The effective hole mass and transverse speed of sound shown below for 12 crystals of space group Pm-3m were calculated with PBE, with every run done in VASP.

```
crystal   hole mass (mₑ)  transverse speed of sound (km/s)
ScAl3N4             0.42                              6.75
Sc3InN4             0.56                              4.95
Li8SeS3             0.69                              3.96
Li8Se3S             0.61                              3.29
Ca3PbF8             2.32                              2.69
Yb4SO3              0.52                              2.63
Yb4S3O              0.63                              2.48
Sr3PbF8             2.63                              2.40
Ba4SeO3             1.20                              2.38
Ba4SeS3             0.55                              2.31
Ba4Se3S             0.51                              2.15
Ba3CaBr8            0.93                              1.27
```

At the two ends of the effective hole mass range stand Sr3PbF8, at the top with 2.63 mₑ, and ScAl3N4, at the bottom with 0.42 mₑ. The transverse speed of sound and the effective hole mass appear to vary independently here.